Mean nearest-neighbour distance, minimum direct gap and effective hole mass for a set of crystals of space group P3m1

Calculations with LDA in SIESTA 5.4.2 have given us the mean nearest-neighbour distance, minimum direct gap and effective hole mass of 6 crystals of space group P3m1, which are set out in the table below. Unlike the other columns, the mean atomic mass was not calculated but taken from the formula of each crystal.

| crystal | mean nearest-neighbour distance (Å) | mean atomic mass (u) | minimum direct gap (eV) | hole mass (mₑ) |
|---|---|---|---|---|
| Mg2Cd4SeS5 | 2.482 | 61.5 | 1.1 | 0.376 |
| W4Te7Se | 2.693 | 142.3 | 0.7 | 1.169 |
| In3BN4 | 1.926 | 51.4 | 0.3 | 0.154 |
| WMoSe2S2 | 2.440 | 83.6 | 1.5 | 0.734 |
| Cu2AuI3 | 2.559 | 117.5 | 0.6 | 0.387 |
| Mg2Cd2TeSe3 | 2.609 | 79.7 | 1.0 | 0.390 |

There is a general tendency for the mean atomic mass to be higher where the mean nearest-neighbour distance is larger, even if not every crystal follows it. This tendency does not hold everywhere. Mg2Cd4SeS5 has a larger mean nearest-neighbour distance than WMoSe2S2 (2.482 Å against 2.440 Å), yet its mean atomic mass of 61.5 u is lower than the 83.6 u of WMoSe2S2. The mean nearest-neighbour distance ranges from 1.926 Å for In3BN4 up to 2.693 Å for W4Te7Se.